# Table of density, band gap, mean nearest-neighbour distance and effective electron mass for crystals that contain gallium

For 8 crystals that contain gallium, the density, band gap, mean nearest-neighbour distance and effective electron mass were calculated with PBEsol using SIESTA 5.4.2 and are given below.

| crystal | density (g/cm³) | band gap (eV) | mean nearest-neighbour distance (Å) | electron mass (mₑ) |
|---|---|---|---|---|
| Li2AlGaO4 (C222_1) | 3.30 | 3.77 | 1.83 | 0.438 |
| Li4AlGa3O8 (C2) | 3.63 | 3.40 | 1.85 | 0.424 |
| MgGaInO4 (R3m) | 5.44 | 1.92 | 2.00 | 0.231 |
| LuGaO3 (R3m) | 7.64 | 1.26 | 2.08 | 0.242 |
| Ga2InP3 (P3m1) | 4.32 | 0.96 | 2.40 | 0.086 |
| MgGa2SnN4 (Pm) | 5.46 | 0.83 | 1.98 | 0.120 |
| AlGaInAs3 (C222_1) | 4.86 | 0.59 | 2.50 | 0.042 |
| Ga2InAs2P (Imm2) | 5.02 | 0.44 | 2.44 | 0.029 |

The band gap and the effective electron mass tend to rise together: a larger band gap usually comes with a larger effective electron mass. MgGaInO4 does not follow this tendency: its band gap is larger than that of LuGaO3 (1.92 eV compared with 1.26 eV), yet its effective electron mass is smaller (0.231 mₑ compared with 0.242 mₑ). Averaged over the 4 crystals that contain oxygen, the effective electron mass is 0.334 mₑ, compared with 0.069 mₑ for the rest. Of the crystals listed, Li2AlGaO4 has the largest effective electron mass (0.438 mₑ) and Ga2InAs2P the smallest (0.029 mₑ).